The lattice parameter a, transverse speed of sound, density and heat capacity at 300 K of 13 crystals with the fluorite structure are shown below. They were computed with UPET 0.3.1 at the PET-OMAD-S level.

<table>
<tr><th>crystal</th><th>a (Å)</th><th>transverse speed of sound (km/s)</th><th>density (g/cm³)</th><th>isobaric heat capacity at 300 K (J/(K·mol of atoms))</th></tr>
<tr><td>SiPb2</td><td>6.982</td><td>0.797</td><td>8.634</td><td>25.4</td></tr>
<tr><td>NiCu2</td><td>5.397</td><td>0.809</td><td>7.850</td><td>23.4</td></tr>
<tr><td>PdGe2</td><td>5.977</td><td>0.941</td><td>7.829</td><td>24.7</td></tr>
<tr><td>PtGe2</td><td>5.997</td><td>0.984</td><td>10.481</td><td>24.6</td></tr>
<tr><td>BaCl2</td><td>7.247</td><td>1.552</td><td>3.635</td><td>25.8</td></tr>
<tr><td>IrSn2</td><td>6.337</td><td>1.761</td><td>11.213</td><td>24.5</td></tr>
<tr><td>SrCl2</td><td>6.908</td><td>2.131</td><td>3.195</td><td>25.0</td></tr>
<tr><td>BaH2</td><td>6.238</td><td>2.256</td><td>3.813</td><td>15.5</td></tr>
<tr><td>SrH2</td><td>5.785</td><td>2.701</td><td>3.075</td><td>14.2</td></tr>
<tr><td>NiSi2</td><td>5.394</td><td>3.188</td><td>4.860</td><td>21.8</td></tr>
<tr><td>CaF2</td><td>5.419</td><td>3.651</td><td>3.259</td><td>22.6</td></tr>
<tr><td>CaH2</td><td>5.348</td><td>4.248</td><td>1.828</td><td>13.0</td></tr>
<tr><td>ScH2</td><td>4.724</td><td>4.439</td><td>2.959</td><td>10.1</td></tr>
</table>

The heat capacity at 300 K and the transverse speed of sound tend to move in opposite directions. A higher heat capacity at 300 K usually goes with a lower transverse speed of sound. SrCl2 goes against this tendency when set beside NiCu2. Its heat capacity at 300 K is higher (25.0 J/(K·mol of atoms) against 23.4 J/(K·mol of atoms)). Its transverse speed of sound is higher (2.131 km/s against 0.809 km/s). The transverse speed of sound decreases steadily along the series CaH2 4.248 km/s, SrH2 2.701 km/s, BaH2 2.256 km/s.